We calculated the density of states near the Fermi level and work function of 17 films that contain lithium with PBEsol, using the unnamed code. The table collects the results.

```
crystal              crystal structure                     film  DOS within 0.2 eV of the Fermi level (states/eV per atom)  work function (eV)
Sr2LiGe3(010)                     Pnnm                   17.6 Å                                                       0.21                2.52
LiTiO2(11-20)                     R-3m                    7.2 Å                                                       0.26                2.54
Li3Zn2Ag5(110)                       –  11 Å, Zn at the surface                                                       0.35                4.37
Li7La3In2Bi6(10-10)                  –  12 Å, In at the surface                                                       0.36                4.56
Li2Ga(010)                        Cmcm                   14.0 Å                                                       0.39                3.66
LiGaAu(110)               half-Heusler                   19.1 Å                                                       0.39                3.47
Li3Ga2Pd(010)                        –   9 Å, Pd at the surface                                                       0.49                4.34
Li4Cd2AgAu(110)                      –   9 Å, Au at the surface                                                       0.49                3.83
Li5Cd2(110)                          –  11 Å, Cd at the surface                                                       0.53                3.92
Li4Cd2CuAg(110)                      –   9 Å, Cu at the surface                                                       0.53                3.71
Li2CdAg(110)                         –   9 Å, Ag at the surface                                                       0.53                3.83
Li2Mg4CoAu(11-20)                 R-3m                    9.0 Å                                                       0.57                3.88
LiOsO3(11-20)                     R-3c                    5.1 Å                                                       0.64                5.08
CaLi2(10-10)                         –  11 Å, Ca at the surface                                                       0.77                2.85
LiLaFe2Si2(100)                      –   8 Å, Li at the surface                                                       0.81                4.02
LiHf2Cd(110)                         –   9 Å, Li at the surface                                                       1.07                3.49
LiSc(100)                       P4/nmm                    8.0 Å                                                       1.21                3.01
```

In this table the density of states near the Fermi level and the work function show no clear relation. The density of states near the Fermi level ranges from 0.21 states/eV per atom for Sr2LiGe3(010) up to 1.21 states/eV per atom for LiSc(100).